For 8 films with (110) faces, the table shows net spin moment per atom and density of states near the Fermi level. These are results of PBE calculations run in FLEUR. Relaxation of the structures was done first, with PBEsol.

| crystal | crystal structure | film | net moment per atom (μB) | DOS within 0.2 eV of the Fermi level (states/eV per atom) |
|---|---|---|---|---|
| TiAu(110) | Pmma | 7.3 Å | 0.436 | 1.0 |
| Ta2Fe(110) | – | 14 Å, Fe at the surface | 0.695 | 1.2 |
| AlFe(110) | CsCl type | 4.0 Å | 1.032 | 1.0 |
| HfFeCo2(110) | – | 9 Å, Fe at the surface | 1.221 | 0.8 |
| MnZn(110) | CsCl type | 6.2 Å | 1.647 | 0.8 |
| FeNi(110) | P4/mmm | 10.5 Å | 1.677 | 0.8 |
| Fe2PdPt(110) | Pmmm | 4.3 Å | 1.723 | 0.9 |
| MnNi(110) | CsCl type | 4.1 Å | 2.223 | 0.7 |

- On the whole, the density of states near the Fermi level is lower where the net spin moment per atom is larger.
- One exception: Fe2PdPt(110) has a larger net spin moment per atom than HfFeCo2(110), 1.723 μB against 1.221 μB, but a higher density of states near the Fermi level, 0.9 states/eV per atom against 0.8 states/eV per atom.
- The smallest net spin moment per atom is that of TiAu(110), 0.436 μB. The largest is that of MnNi(110), 2.223 μB.